The table lists the Young's modulus, density, elastic constant C12 and elastic constant C11 of 12 crystals that contain selenium. All values were calculated with r2SCAN+rVV10 in the unnamed code.

| crystal | Young's modulus (GPa) | density (g/cm³) | C12 (GPa) | C11 (GPa) |
|---|---|---|---|---|
| SnSeS (P3m1) | 51.0 | 5.15 | 33.3 | 122 |
| ZnHgSeS (P3m1) | 53.2 | 6.54 | 51.3 | 88 |
| GaInSe2 (P6_3mc) | 43.0 | 5.27 | 24.9 | 83 |
| Al4Se3S (P3m1) | 48.3 | 3.23 | 28.7 | 105 |
| As2Te2Se (R-3m) | 57.7 | 6.04 | 22.2 | 106 |
| TaSe2 (P6_3/mmc) | 66.8 | 8.38 | 56.3 | 169 |
| MoSeS (R3m) | 88.6 | 5.94 | 53.6 | 208 |
| In4Se3S (P3m1) | 39.5 | 5.26 | 24.7 | 73 |
| PbAs2Te2Se2 (R-3m) | 59.1 | 6.71 | 22.4 | 95 |
| In4TeSe2S (P3m1) | 38.2 | 5.35 | 23.5 | 69 |
| Mo3Te5Se (R3) | 58.5 | 7.32 | 30.1 | 132 |
| TaCu3Se4 (P-43m) | 64.3 | 6.46 | 18.9 | 86 |

The density ranges from 3.23 g/cm³ for Al4Se3S to 8.38 g/cm³ for TaSe2. Crystals with a higher Young's modulus mostly have a higher density as well. Compare MoSeS and Mo3Te5Se. The Young's modulus is higher for MoSeS, 88.6 GPa against 58.5 GPa. Still, the density of MoSeS is lower, 5.94 g/cm³ against 7.32 g/cm³. The tendency fails for SnSeS and In4TeSe2S too. For SnSeS, the Young's modulus is 51.0 GPa. For In4TeSe2S, it is 38.2 GPa. So SnSeS has the higher Young's modulus. But the density of SnSeS is 5.15 g/cm³, and that of In4TeSe2S is 5.35 g/cm³. The density of SnSeS is therefore lower. Split the table in two. The 6 crystals that contain sulfur have a mean density of 5.25 g/cm³. The rest have 6.70 g/cm³.